In the following table, 7 aluminium-doped crystals that contain oxygen are compared by their maximum atomic spin moment and gap between filled and empty levels, as calculated with HSE06@PBE in GPAW 26.7.0. Before these calculations, all structures had been relaxed using r2SCAN.

| crystal | crystal structure | defect | max. spin moment of an atom (μB) | gap between filled and empty levels (eV) |
|---|---|---|---|---|
| SiGe3O8 | C2 | Al-doped, cell of 24 atoms | 0.129 | 0.576 |
| K2CdSe2O6 | R-3m | Al-doped, cell of 44 atoms | 0.171 | 0.821 |
| Si2GeSnO8 | P1 | Al-doped, cell of 24 atoms | 0.196 | 0.904 |
| Ge3Sb2O9 | – | Al-doped, sheet, cell of 28 atoms | 0.156 | 1.057 |
| CaMgC2O6 | R-3 | Al-doped, cell of 40 atoms | 0.171 | 1.127 |
| GeSnO4 | Pc | Al-doped, cell of 24 atoms | 0.262 | 1.576 |
| Li2GeO3 | Cmc2_1 | Al-doped, cell of 36 atoms | 0.242 | 1.704 |

Among these crystals, Al-doped Li2GeO3 shows the largest gap between filled and empty levels (1.704 eV), while Al-doped SiGe3O8 shows the smallest (0.576 eV). As a rule, though with some exceptions, the maximum atomic spin moment is larger for crystals whose gap between filled and empty levels is larger. Compared with Al-doped K2CdSe2O6, Al-doped Ge3Sb2O9 has a larger gap between filled and empty levels (1.057 eV versus 0.821 eV) but a smaller maximum atomic spin moment (0.156 μB versus 0.171 μB), contrary to the general pattern.